## Computed shear modulus, elastic constant C12 and elastic constant C44 of crystals that contain indium

Calculations with SG4 in VASP supplied the shear modulus, elastic constant C12 and elastic constant C44 shown here for 10 crystals that contain indium.

```
crystal             shear modulus (GPa)  C12 (GPa)  C44 (GPa)
InCdAsTe (R3m)                       18      33.83       15.5
In4GeSb2Te (I-42m)                   19      34.55       25.1
InSb (zinc blende)                   20      34.08       26.3
Ga2In5Sb7 (R3m)                      21      31.71       18.8
InO (I4/mmm)                         22     104.05       21.6
Ga3InSb4 (P-43m)                     25      37.26       30.9
InAs (zinc blende)                   26      45.20       34.3
Ga2In5As7 (R3m)                      27      40.46       24.1
InCu2BSe4 (I-4)                      30      62.85       38.3
Ga2In5N7 (R3m)                       57     101.18       47.8
```

At 104.05 GPa, the elastic constant C12 of InO is the highest listed. Ga2In5Sb7 sits at the other end with 31.71 GPa. Sorting by shear modulus shows a tendency: the higher the shear modulus, the higher the elastic constant C12, with some departures. For Ga2In5As7 (shear modulus 27 GPa, elastic constant C12 40.46 GPa) and InO (shear modulus 22 GPa, elastic constant C12 104.05 GPa), the tendency fails: the higher shear modulus belongs to Ga2In5As7, yet its elastic constant C12 is lower. Crystals that contain antimony, 4 in all, reach a mean elastic constant C12 of 34.40 GPa. The remaining ones come to 64.59 GPa.